### Densities of states near the Fermi level across crystals of space group P-6m2

Take 11 crystals of space group P-6m2. Their densities of states near the Fermi level, as listed below, were obtained from WC calculations in Quantum ESPRESSO 7.5. The atoms were not relaxed in these runs. That step had been done before, with PBEsol. The mean atomic mass needs no calculation of this kind. You can read it off the formula.

| crystal | DOS within 0.2 eV of the Fermi level (states/eV per atom) | mean atomic mass (u) |
|---|---|---|
| CuScO2 | 0.25 | 35.12 |
| Pd3Si2 | 0.47 | 75.09 |
| Cs2TiPCl | 0.55 | 76.02 |
| Ca3VAs2C | 0.57 | 47.58 |
| Co2NiCu | 0.87 | 60.03 |
| Mn3Pt2W3 | 0.94 | 138.31 |
| Mn3Pt2Mo3 | 0.97 | 105.35 |
| Ru3Si2 | 1.01 | 71.88 |
| FeCo2Ni | 1.09 | 58.10 |
| ZrTiVN | 1.14 | 51.01 |
| Co2NiIr | 1.16 | 92.19 |

In the table, Co2NiIr has the highest density of states near the Fermi level. That value is 1.16 states/eV per atom. At the other end sits CuScO2, with 0.25 states/eV per atom. Put the density of states near the Fermi level next to the mean atomic mass. No clear pattern shows up in this set. Now split the table. 3 crystals contain cobalt. Their mean density of states near the Fermi level is 1.04 states/eV per atom. The others average 0.74 states/eV per atom.